## Minimum direct gap and effective hole mass in crystals of space group Pm

For 11 crystals of space group Pm, the minimum direct gap and effective hole mass given below were calculated with r2SCAN+rVV10, using VASP. These calculations used structures relaxed in advance with r2SCAN+D3(BJ). The mean atomic mass is not a result of the calculations. It follows from the chemical formula.

```
crystal,mean atomic mass (u),minimum direct gap (eV),hole mass (mₑ)
W2SeS3,90.5,1.743,0.689
WMoTeS3,83.9,1.651,0.888
W2Mo2Se7S,95.4,1.359,0.861
ZrSeS2,58.6,1.234,0.608
Bi5Sb3Se12,117.9,1.156,1.411
ZrHf3Se3S5,85.3,1.113,0.316
Ga3In5Se5S3,79.6,1.059,0.301
Hf2Se3S,104.3,1.059,0.290
Sc2BiSbTe6,118.6,0.975,0.591
In4Se3S,91.0,0.884,0.243
GaIn3Te4,115.6,0.571,0.177
```

A larger minimum direct gap tends to accompany a larger effective hole mass, though not in every case. W2SeS3 and Bi5Sb3Se12 are one exception. W2SeS3 has the larger minimum direct gap of the two, 1.743 eV compared with 1.156 eV, while its effective hole mass, 0.689 mₑ, is smaller than that of Bi5Sb3Se12, 1.411 mₑ. The minimum direct gap ranges from 0.571 eV for GaIn3Te4 to 1.743 eV for W2SeS3. For the 3 crystals that contain tungsten, the minimum direct gap averages 1.584 eV. The remaining crystals average 1.006 eV.

Whether each of these crystals can be prepared is not determined by such calculations. Some are known only as theoretical structures.